## Table of mean nearest-neighbour distance and density for crystals of three elements

The mean nearest-neighbour distance and density of 15 crystals of three elements are listed below. They were computed with SevenNet, using SevenNet-0.

| crystal | mean nearest-neighbour distance (Å) | density (g/cm³) |
|---|---|---|
| Mg3Ti2O7 (Cmc2_1) | 1.9459 | 3.7 |
| Ti3AlB (Pm-3m) | 2.2968 | 3.9 |
| TiIrSi (Pnma) | 2.4987 | 10.1 |
| Sn2OF5 (C2/m) | 2.0381 | 4.8 |
| Sc3AlN4 (C2/m) | 2.1590 | 4.2 |
| SrSnO3 (Imma) | 2.1722 | 6.1 |
| HfTaC2 (R-3m) | 2.2684 | 13.5 |
| Pd6Si2Ge (P-62m) | 2.4885 | 9.5 |
| MgZn3O4 (Imm2) | 2.0047 | 5.0 |
| SrHfO3 (Imma) | 2.1780 | 7.5 |
| GeSiO3 (Amm2) | 1.7538 | 4.0 |
| CdCoF4 (Cmmm) | 2.0941 | 4.9 |
| Ti3VO8 (Cmmm) | 1.9581 | 4.2 |
| VCo2Si (Heusler) | 2.4563 | 7.2 |
| B3Sb2P (P3m1) | 2.1286 | 5.2 |

Of all crystals in the table, TiIrSi has the largest mean nearest-neighbour distance, at 2.4987 Å. The smallest mean nearest-neighbour distance belongs to GeSiO3, at 1.7538 Å. As a tendency, the mean nearest-neighbour distance is larger in crystals whose density is higher. This does not hold for every pair. The tendency fails for MgZn3O4 and Ti3AlB. Of the two, MgZn3O4 has the higher density, with 5.0 g/cm³ against 3.9 g/cm³. But the mean nearest-neighbour distance of MgZn3O4 is smaller: 2.0047 Å against 2.2968 Å.